The values in this table are electron affinity, minimum direct gap and ionisation energy for 7 sheets that contain hafnium, calculated in VASP at the r2SCAN+rVV10 level. The atomic positions and cell shapes were taken from a prior r2SCAN relaxation.

| crystal | electron affinity (eV) | minimum direct gap (eV) | ionisation energy (eV) |
|---|---|---|---|
| Hf3Te2Se3S | 4.763 | 0.52 | 5.1 |
| Hf4Te5Se3 | 4.769 | 0.21 | 4.9 |
| HfSe2 | 4.922 | 1.83 | 6.0 |
| Hf2Se3S | 4.960 | 1.14 | 6.1 |
| Hf2TiSe6 | 5.364 | 0.38 | 5.7 |
| HfSn2S6 | 5.579 | 1.87 | 7.0 |
| HfSn2Se6 | 5.588 | 1.19 | 6.2 |

On the whole, the ionisation energy rises along with the electron affinity: where the electron affinity is larger, the ionisation energy is usually higher too. An example that does not fit is Hf4Te5Se3 against Hf3Te2Se3S: 4.769 eV against 4.763 eV in electron affinity, but 4.9 eV against 5.1 eV in ionisation energy, so the ionisation energy of Hf4Te5Se3 is lower. The electron affinity is largest for HfSn2Se6, with 5.588 eV, and smallest for Hf3Te2Se3S, with 4.763 eV.